**Results for crystals that contain selenium: minimum direct gaps**

We consider 9 crystals that contain selenium. Their minimum direct gaps were computed in VASP at the r2SCAN level and are listed below. The mean atomic mass is not a result of the calculations. It follows directly from the formula.

```
crystal,structure,mean atomic mass (u),minimum direct gap (eV)
NaScSe2O6,Pnma,32.2,4.4
Mg2ZnSe2S,Cmc2_1,50.7,3.1
Mg2SeS,P4/mmm,39.9,2.9
AlSe,I4/mmm,53.0,1.7
Zr3TiSe2O6,Pm,48.0,1.4
Pb2TeSe,C2/m,155.2,0.9
Pb4Se3S,P4/mmm,137.2,0.6
MgSnPbSe3,P3m1,97.9,0.6
In8Te6SeS,Cmm2,112.2,0.2
```

The minimum direct gap spans a range from 0.2 eV for In8Te6SeS to 4.4 eV for NaScSe2O6. Crystals with a higher mean atomic mass tend to have a smaller minimum direct gap. The rule is not strict. Not every pair follows this. Pb2TeSe has a mean atomic mass of 155.2 u, and In8Te6SeS one of 112.2 u. The minimum direct gap of Pb2TeSe is larger, however, at 0.9 eV compared with 0.2 eV.